# Debye temperature, estimated Vickers hardness, longitudinal speed of sound and formation energy in crystals that contain silicon

Here are 13 crystals that contain silicon, each with its Debye temperature, estimated Vickers hardness, longitudinal speed of sound and formation energy. None of these numbers is measured. They come from r2SCAN calculations that I ran in VASP 6.6.1.

```
crystal              elastic Debye temperature (K)  estimated Vickers hardness (GPa)  longitudinal speed of sound (km/s)  formation energy (eV/atom)
Si5C (P3m1)                                  694.8                                11                                 9.1                      0.2646
Si3Sn (Fmm2)                                 391.3                                 6                                 6.1                      0.2089
Si7C (Amm2)                                  701.4                                11                                 9.1                      0.2067
Si3Sn (P3m1)                                 437.4                                 8                                 6.4                      0.1573
Si3Sn (C2/m)                                 445.1                                 8                                 6.5                      0.0983
Si2Ge (P3m1)                                 525.2                                10                                 7.2                      0.0258
SiGe (P3m1)                                  473.0                                 9                                 6.5                      0.0231
SiGe (P-3m1)                                 474.7                                 9                                 6.6                      0.0192
Si3Ge5 (P-43m)                               449.3                                 9                                 6.3                      0.0127
SiGe (Pmm2)                                  474.7                                 9                                 6.5                      0.0110
SiSn2N4 (spinel)                             713.9                                24                                 8.1                     -0.1712
SiC (zinc blende)                           1196.2                                31                                12.4                     -0.3615
AlIn2Si3C3N3 (P31m)                          720.6                                18                                 8.5                     -0.4709
```

Crystals with a higher Debye temperature mostly turn out to have a higher longitudinal speed of sound as well. The tendency does not hold for SiSn2N4 compared with Si5C. Although the Debye temperature of SiSn2N4 is higher (713.9 K against 694.8 K), its longitudinal speed of sound, 8.1 km/s, is lower than the 9.1 km/s of Si5C. The highest longitudinal speed of sound in the table belongs to SiC, at 12.4 km/s, and the lowest to Si3Sn (Fmm2), at 6.1 km/s.